A computational survey of density of states near the Fermi level and work function in sheets that contain sulfur

Using VASP 6.6.1 at the r2SCAN level, I obtained the density of states near the Fermi level and work function for 9 sheets that contain sulfur, as tabulated below. For the crystal structures, I relied on a prior relaxation performed with r2SCAN+D3(BJ).

```
crystal            form  DOS within 0.2 eV of the Fermi level (states/eV per atom)  work function (eV)
Nb2PdS6    single layer                                                      0.145               5.726
TiSnSe3S       2 layers                                                      0.188               6.030
TiSeS      single layer                                                      0.235               5.529
SnTeS          2 layers                                                      0.254               5.016
NbW3S8         2 layers                                                      0.294               5.988
NbSnS4         2 layers                                                      0.438               5.757
TaMoSe2S2      2 layers                                                      0.482               5.626
TaS2           5 layers                                                      0.514               5.110
NbS2           4 layers                                                      0.895               6.242
```

Of all entries, NbS2 has the largest work function (6.242 eV) and SnTeS the smallest (5.016 eV). Sorting the crystals by density of states near the Fermi level reveals no clear pattern in the work function. The 4 crystals that contain niobium have a mean work function of 5.928 eV, against 5.462 eV for the rest.